## Computed data for films that contain aluminium: band gap and ionisation energy

We calculated the band gap and ionisation energy of 9 films that contain aluminium with PBE+D3(BJ) in GPAW 26.7.0. The table collects the results. Before the calculations, each structure was relaxed with LDA.

```
crystal          crystal structure                     film  band gap (eV)  ionisation energy (eV)
AlAs(10-10)                      –  14 Å, As at the surface          1.458                    5.31
AlN(10-10)                wurtzite                    5.4 Å          2.604                    5.62
AlIn2As2P(010)                  Cm                    8.2 Å          1.241                    5.18
Al2InAs3(100)                I-4m2                    8.2 Å          1.019                    5.12
Al4As3P(10-10)                   –   14 Å, P at the surface          1.570                    5.45
Al4As3N(10-10)                   –   14 Å, N at the surface          1.046                    4.71
GaAlP2(11-20)                 P3m1                    5.7 Å          1.199                    5.64
Al4SbAs3(10-10)                  –  14 Å, Sb at the surface          0.655                    4.42
AlInAsP(11-20)                 R3m                    8.1 Å          1.296                    5.34
```

As a tendency, a larger band gap is found together with a higher ionisation energy. Against this tendency, GaAlP2(11-20) has a higher ionisation energy than AlAs(10-10) (5.64 eV and 5.31 eV) and still a smaller band gap (1.199 eV and 1.458 eV). With almost equal ionisation energy (5.62 eV vs. 5.64 eV), AlN(10-10) and GaAlP2(11-20) still differ clearly in band gap (2.604 eV vs. 1.199 eV).